## Minimum direct gaps for crystals of three elements

Here we look at 6 crystals of three elements. Their minimum direct gaps were calculated with HSEsol, using the unnamed plane-wave code, and are collected in the table. These calculations start from structures that had already been relaxed with PBEsol. The mean atomic mass is taken from the formula, not computed in the calculations.

| crystal | mean atomic mass (u) | minimum direct gap (eV) |
|---|---|---|
| AlGa3Sb4 (R3m) | 90 | 0.88 |
| K4CdP2 (R-3m) | 47 | 1.58 |
| HfTiO4 (P-42_1m) | 48 | 4.07 |
| LiBeN (P2_1/c) | 10 | 4.08 |
| La2Ti2O7 (Cmc2_1) | 44 | 4.51 |
| KNa2Cl3 (Immm) | 32 | 6.28 |

Of the crystals in the table, KNa2Cl3 has the largest minimum direct gap, 6.28 eV, and AlGa3Sb4 the smallest, 0.88 eV. If we order the crystals by minimum direct gap, the mean atomic mass mostly falls along the list.

Check HfTiO4 and K4CdP2 for yourself. HfTiO4 has the larger minimum direct gap (4.07 eV, against 1.58 eV for K4CdP2), yet its mean atomic mass (48 u) is higher than that of K4CdP2 (47 u). An almost equal minimum direct gap does not guarantee a similar mean atomic mass. HfTiO4 and LiBeN have minimum direct gaps of 4.07 eV and 4.08 eV, yet mean atomic masses of 48 u and 10 u.